### Calculated density and mean nearest-neighbour distance of crystals that contain aluminium

Using SevenNet, the density and mean nearest-neighbour distance of 12 crystals that contain aluminium were calculated with SevenNet-l3i5. The results are set out in the table below.

| crystal | structure | density (g/cm³) | mean nearest-neighbour distance (Å) |
|---|---|---|---|
| AlNO4 | I-4 | 2.530 | 1.4510 |
| Nb3AlGa2N8 | Pm | 4.672 | 1.9371 |
| Lu2ScAlO6 | R3 | 7.253 | 2.0181 |
| AlB2As3 | P3m1 | 4.614 | 2.1474 |
| InAlN2 | R-3m | 6.548 | 2.1622 |
| Ti3Ta3Al2C4 | P-3m1 | 8.302 | 2.2698 |
| Sc3AlC | Pm-3m | 3.143 | 2.4429 |
| Al3FeCo2Ni2 | I4mm | 6.491 | 2.4636 |
| GaAlAs2 | Pmc2_1 | 4.309 | 2.4819 |
| AlCu2Rh | P4/mmm | 8.158 | 2.5538 |
| Al7Pd3 | Im-3m | 4.947 | 2.5861 |
| AlGa3Sb4 | P-43m | 5.055 | 2.6797 |

Ordering the crystals by density does not bring any evident order to their mean nearest-neighbour distance. Looking down the column for density, we find the highest value for Ti3Ta3Al2C4 (8.302 g/cm³) and the lowest for AlNO4 (2.530 g/cm³).